### A survey of net spin moments per atom in crystals of space group Pmn2_1

For 12 crystals of space group Pmn2_1, we collect here the net spin moments per atom as calculated with r2SCAN using VASP. The crystal structures had been relaxed beforehand with PBE+U. The mean atomic mass is included for reference. It follows from the formula and is not an outcome of the calculations. It is worth keeping in mind that such calculations say nothing about whether every one of these crystals can be made. Some are known only on paper.

| crystal | net moment per atom (μB) | mean atomic mass (u) |
|---|---|---|
| LiVAg2O4 | 0.00 | 42 |
| Li2MnSiO4 | 0.00 | 20 |
| KV4O9 | 0.21 | 28 |
| VCrAgO5 | 0.25 | 36 |
| Na3Tl2CoO4 | 0.40 | 60 |
| RbTaCr3O9 | 0.43 | 40 |
| KTaCr3O9 | 0.43 | 37 |
| CsTaCr3O9 | 0.43 | 44 |
| Mg2VMn2O8 | 0.54 | 26 |
| VCo2O3F3 | 0.67 | 30 |
| CaYMn2O6 | 0.70 | 33 |
| VCr2O3F3 | 0.89 | 29 |

Knowing the mean atomic mass of a crystal here tells us little about its net spin moment per atom.